We start from 12 crystals of two elements. For each of them the table gives the density, formation energy and mean nearest-neighbour distance, calculated at the PBEsol level with VASP 6.6.1.

```
crystal   structure  density (g/cm³)  formation energy (eV/atom)  mean nearest-neighbour distance (Å)
CuIr2        I4/mcm           18.427                      0.4304                                2.394
MgTa3         Pm-3n           13.160                      0.3547                                2.693
ZnAu3    Cu3Au type           16.760                     −0.1296                                2.843
Na2Br3         R-3c            3.405                     −1.1679                                2.930
LaAg2          Imma            8.448                     −0.2841                                2.910
Ge5Pb          P2_1            6.979                      0.1786                                2.536
AlMo           P2/m            6.709                     −0.0442                                2.645
RbCl3        I4/mmm            3.032                     −0.6459                                2.979
Si2Ge3          R3m            4.223                      0.0126                                2.392
BaSi4        I4/mmm            3.971                     −0.1958                                2.655
InAu      CsCl type           12.910                     −0.0982                                2.964
TaAl5           R32            5.465                     −0.1909                                2.739
```

Compare the formation energy with the mean nearest-neighbour distance: where the first is higher, the second is usually smaller. Compare InAu with BaSi4. Although InAu has the higher formation energy of the two (−0.0982 eV/atom against −0.1958 eV/atom), its mean nearest-neighbour distance of 2.964 Å is larger than the 2.655 Å of BaSi4. Compare also MgTa3 with AlMo. With 0.3547 eV/atom against −0.0442 eV/atom, MgTa3 has the higher formation energy, while its mean nearest-neighbour distance is larger: 2.693 Å for MgTa3 and 2.645 Å for AlMo. The mean nearest-neighbour distance is largest for RbCl3, at 2.979 Å, and smallest for Si2Ge3, at 2.392 Å.